Crystals that contain nickel compared by maximum atomic spin moment and Fermi velocity

Each row of the table is one of 15 crystals that contain nickel, and the columns give the maximum atomic spin moment and Fermi velocity. These values were obtained by calculation with r2SCAN in VASP 6.6.1. Before these calculations, the crystal structures had been relaxed with a different method, PBEsol. These calculations do not settle whether all of the crystals can be made. Some of them have so far only been studied on paper.

```
crystal	structure	max. spin moment of an atom (μB)	mean Fermi velocity (×10⁵ m/s)
Ni2PCl	P3m1	0.80	1.46
Ni3Ir	Pmm2	0.83	2.27
Co2NiPt	P4mm	2.05	3.21
Fe2CoNi	I4/mmm	2.84	3.27
NiAg2Rh	P4/mmm	0.93	3.42
FeNi2Pt	R-3m	2.99	3.52
CoNi2	P-3m1	1.90	3.58
NiPd	P4/nmm	0.85	3.74
Co2NiPd	P4/mmm	2.01	3.84
NiAg	P3m1	0.69	3.90
FeNiPd2	P2/m	3.27	3.92
FeCoNiPt	P2/m	3.11	4.25
MnAlCoNi	P4mm	3.46	4.57
MnFeNiPt	P3m1	3.34	4.91
MnNi2Sn	Heusler	3.84	5.79
```

- Sort the rows by Fermi velocity and the maximum atomic spin moment mostly climbs along with it, so a higher Fermi velocity usually means a larger maximum atomic spin moment.
- The trend breaks for NiAg and Co2NiPt: NiAg has a higher Fermi velocity (3.90 ×10⁵ m/s, against 3.21 ×10⁵ m/s for Co2NiPt), but the maximum atomic spin moment of NiAg is smaller, at 0.69 μB against 2.05 μB.
- If we take only the crystals that contain manganese, there are 3 of them, and their mean maximum atomic spin moment is 3.55 μB. The remaining ones come to 1.86 μB.